## Computed density and volume per atom of crystals of space group P1

For 16 crystals of space group P1 I calculated the density and volume per atom with PBE, running the calculations in VASP. The results are in the table that follows.

<table>
<tr><th>crystal</th><th>density (g/cm³)</th><th>volume per atom (Å³)</th></tr>
<tr><td>KF</td><td>2.40</td><td>20.1</td></tr>
<tr><td>Al7C6N7</td><td>2.61</td><td>11.4</td></tr>
<tr><td>Si2N</td><td>2.96</td><td>13.1</td></tr>
<tr><td>CaO</td><td>3.28</td><td>14.2</td></tr>
<tr><td>Zn4Al3Si9</td><td>3.67</td><td>16.8</td></tr>
<tr><td>NaTbBr4</td><td>3.97</td><td>35.0</td></tr>
<tr><td>Al2GaAs3</td><td>4.09</td><td>23.6</td></tr>
<tr><td>CuI</td><td>4.44</td><td>35.6</td></tr>
<tr><td>Ba2ZnP2</td><td>4.56</td><td>29.3</td></tr>
<tr><td>ZnBe2Se3</td><td>4.57</td><td>19.4</td></tr>
<tr><td>Zn2Be3Cd2Hg3S10</td><td>5.12</td><td>21.2</td></tr>
<tr><td>LiMgZn3Cu4Si3</td><td>5.41</td><td>14.5</td></tr>
<tr><td>Cd2HgS3</td><td>5.46</td><td>26.4</td></tr>
<tr><td>SiPb2C13</td><td>5.47</td><td>11.4</td></tr>
<tr><td>Sb2TeO2</td><td>6.48</td><td>20.7</td></tr>
<tr><td>TaSi2</td><td>8.53</td><td>15.4</td></tr>
</table>

The highest density in the table belongs to TaSi2, at 8.53 g/cm³, and the lowest to KF, at 2.40 g/cm³. The volume per atom and the density do not appear to be related in any clear way here. Density is the mean atomic mass divided by the volume per atom. With the mass in u and the volume in Å³, multiplying by 1.6605 gives g/cm³. The 3 crystals that contain aluminium have a mean density of 3.46 g/cm³, the others one of 4.82 g/cm³.